Band gaps of crystals that contain oxygen

The band gaps given here for 9 crystals that contain oxygen are calculated values, obtained with LDA in VASP 6.6.1. Before the present calculations, all structures had been relaxed using PBE. The mean atomic mass listed in the table is obtained from the formula alone.

```
crystal,structure,band gap (eV),mean atomic mass (u)
Na2TeO,P31m,0.0,47.39
Hf2TiNbO8,P-42m,0.0,52.15
TiVO4,Pmn2_1,0.0,27.13
CuBiTeO,P4/nmm,0.0,104.03
LaHO,P4/nmm,2.1,51.97
Hf2TiGeO8,P-42m,2.7,50.46
BaCaYNbO6,F-43m,2.9,45.52
HfO2,rutile,3.6,70.16
ScTaO4,P2/c,3.9,48.32
```

Hf2TiNbO8 and LaHO have nearly the same mean atomic mass (52.15 u and 51.97 u), but clearly different values of band gap (0.0 eV and 2.1 eV). No consistent connection is found here between mean atomic mass and band gap.